**Calculated maximum shift of a host atom, defect formation energy and outward shift of the neighbours of point defects in crystals that contain tellurium**

This table gives the maximum shift of a host atom, defect formation energy and outward shift of the neighbours of 9 point defects in crystals that contain tellurium as calculated with PET-OMat-S in UPET.

| crystal | crystal structure | defect | max. shift of a host atom (Å) | defect formation energy (eV) | mean outward shift of neighbours (Å) |
|---|---|---|---|---|---|
| Cd4Hg2TeS5 | Cm | S vacancy (site 3 of 5), cell of 23 atoms | 1.67 | 1.3 | -0.12 |
| PtSnTeSe2S | – | Se-on-Pt antisite, sheet, cell of 36 atoms | 0.18 | 2.0 | 0.15 |
| TiSn3TeS7 | R3m | Sn vacancy, cell of 23 atoms | 1.82 | 2.1 | 0.35 |
| Pb5Te2Se3 | R-3m | Pb-on-Te antisite, cell of 30 atoms | 0.04 | 2.2 | -0.02 |
| MoTe2 | – | Mo-on-Te antisite, sheet, cell of 36 atoms | 0.21 | 3.7 | 0.20 |
| PbTe | rock salt | Te vacancy, cell of 31 atoms | 0.56 | 1.8 | -0.13 |
| Pb4Te2SeS | Pmm2 | S-on-Te antisite (site 1 of 2), cell of 32 atoms | 0.32 | -0.2 | -0.14 |
| Cd2HgTe2Se | P3m1 | Hg-on-Se antisite, cell of 24 atoms | 0.42 | 2.5 | 0.24 |
| BiSbTe3 | – | Te vacancy (next to 4 Bi and 2 Sb), sheet, cell of 19 atoms | 0.32 | 1.8 | -0.16 |

The outward shift of the neighbours and the defect formation energy move mostly in the same direction: a larger outward shift of the neighbours usually goes with a higher defect formation energy. Compare the Sn vacancy in TiSn3TeS7 with the Mo-on-Te antisite in MoTe2: although the Sn vacancy in TiSn3TeS7 has the larger outward shift of the neighbours, 0.35 Å as opposed to 0.20 Å, its defect formation energy (2.1 eV) is lower than that of the Mo-on-Te antisite in MoTe2 (3.7 eV). If only the 4 crystals that contain sulfur are taken, the mean defect formation energy is 1.3 eV. For the crystals that remain it is 2.4 eV. The defects are neutral, and their energies are for atoms exchanged with the pure elements.